For 15 crystals that contain copper I ran PET-MAD-S 1.6 calculations in UPET 0.3.1. The table gives the resulting formation energy, elastic constant C11 and elastic constant C12. The mean atomic mass is not computed. I derived it from the formula.

| crystal | structure | formation energy (eV/atom) | mean atomic mass (u) | C11 (GPa) | C12 (GPa) |
|---|---|---|---|---|---|
| Cu2GeSbP | P4mm | 0.1617 | 70 | 101.8 | 44 |
| TiCu | WC type | 0.1276 | 56 | 126.8 | 166 |
| LiCu3Sn2 | P-3m1 | 0.0654 | 72 | 86.7 | 68 |
| AlCu2Ag | F-43m | -0.0545 | 65 | 129.0 | 124 |
| NbCu2Pt | P4/mmm | -0.0600 | 104 | 223.7 | 199 |
| Cu3AuPd2Sn6 | R3 | -0.1768 | 109 | 111.0 | 90 |
| Cu2TeS | I-42d | -0.1982 | 72 | 83.5 | 77 |
| Cu2AgPSe4 | I-42m | -0.2028 | 73 | 83.4 | 56 |
| InCuSeS | P3m1 | -0.5182 | 72 | 91.5 | 52 |
| Y4Zn2CuIr | R-3m | -0.5231 | 93 | 122.4 | 51 |
| CuGePF | P4/mmm | -0.5758 | 47 | 126.4 | 40 |
| CdCuPF | P-6m2 | -0.7426 | 56 | 116.2 | 121 |
| ScCuTe2 | I-42d | -0.7605 | 91 | 56.1 | 43 |
| LaCuAsCl | R3m | -0.9990 | 78 | 44.1 | 23 |
| Cs2CuBiBr6 | P4/mmm | -1.3088 | 102 | 51.1 | 13 |

Crystals with a higher elastic constant C11 mostly have a higher elastic constant C12 too. One exception: CuGePF has a higher elastic constant C11 than Cu2TeS, 126.4 GPa against 83.5 GPa, but its elastic constant C12 is lower, 40 GPa against 77 GPa.

The elastic constant C11 hardly differs between TiCu (126.8 GPa) and CuGePF (126.4 GPa). The elastic constant C12 does: 166 GPa against 40 GPa. The elastic constant C11 is highest for NbCu2Pt, with 223.7 GPa, and lowest for LaCuAsCl, with 44.1 GPa.